Formation energy, elastic constant C12, elastic constant C33 and minimum optical phonon frequency, computed for crystals that contain tantalum

The table lists formation energy, elastic constant C12, elastic constant C33 and minimum optical phonon frequency for 9 crystals that contain tantalum. All values were calculated at the SevenNet-l3i5 level with SevenNet.

```
crystal	structure	formation energy (eV/atom)	C12 (GPa)	C33 (GPa)	min. optical phonon at Γ (cm⁻¹)
TaPbNO2	P4/mmm	-1.552	104.57	398.59	-255
Ta4VN5	I4/m	-0.980	325.13	558.73	63
Li2TaNbSe6	R3	-0.774	22.86	68.20	46
Ta2AsP	P-6m2	-0.730	77.53	338.36	122
TaV2MoCN3	P3m1	-0.659	203.92	756.78	58
NaTaAs2	R-3m	-0.452	29.47	51.89	90
TaWGe	I4mm	-0.105	193.75	287.65	92
YTaCu8Ag2	R3m	-0.078	109.59	185.22	52
TaIn6Mo	P4/mmm	0.306	136.98	154.58	-48
```

Crystals with a higher elastic constant C33 tend to have a higher elastic constant C12. The tendency does not hold for Ta2AsP compared with TaIn6Mo. Although Ta2AsP has the higher elastic constant C33 (338.36 GPa, against 154.58 GPa for TaIn6Mo), its elastic constant C12 of 77.53 GPa is lower than the 136.98 GPa of TaIn6Mo.

Phonon frequencies below zero in the table are imaginary frequencies written with a minus sign. Their presence means the structure is not stable as given.